# Maximum zone-centre phonon frequency without LO shift, elastic constant C33, Debye temperature and Young's modulus for crystals of four elements

This table holds 10 crystals of four elements. Its columns give the maximum zone-centre phonon frequency without LO shift, elastic constant C33, Debye temperature and Young's modulus. All values came from PET-MAD-S 1.6 calculations in UPET.

```
crystal              max. phonon at Γ, no LO shift (cm⁻¹)  C33 (GPa)  elastic Debye temperature (K)  Young's modulus (GPa)
Na2LiBr2Cl (P3m1)                                  298.98      44.26                         237.69                  31.95
In2AgBiSe2 (I-4m2)                                 191.97      51.04                         151.88                  34.64
Mg4Hg2Te3Se3 (P3m1)                                312.76      69.05                         178.11                  37.74
Ag3Bi2PSe6 (P-3m1)                                 251.85      77.32                         199.98                  58.00
GaAgTeSe (P3m1)                                    276.85      83.58                         155.24                  30.90
GaIn2As2P (I-4m2)                                  310.46      88.79                         275.57                  79.63
MgCu3Se2S2 (P3m1)                                  365.92     108.02                         242.65                  48.36
CaPdBN (P4/nmm)                                   1370.29     236.27                         485.41                 163.58
VWCS (R3m)                                         675.39     324.98                         395.50                 185.48
V2WCN2 (P3m1)                                      695.59     778.85                         766.07                 557.39
```

We saw a tendency in the table. Where the maximum zone-centre phonon frequency without LO shift was higher, the Debye temperature was mostly higher too. Compare Mg4Hg2Te3Se3 with Na2LiBr2Cl. The maximum zone-centre phonon frequency without LO shift of Mg4Hg2Te3Se3 was 312.76 cm⁻¹, that of Na2LiBr2Cl was 298.98 cm⁻¹. The Debye temperature came to 178.11 K and 237.69 K. So the Debye temperature of Mg4Hg2Te3Se3 was lower, against the tendency. The mean maximum zone-centre phonon frequency without LO shift was 279.87 cm⁻¹ for the 5 crystals that contain selenium. It was 670.14 cm⁻¹ for all other crystals.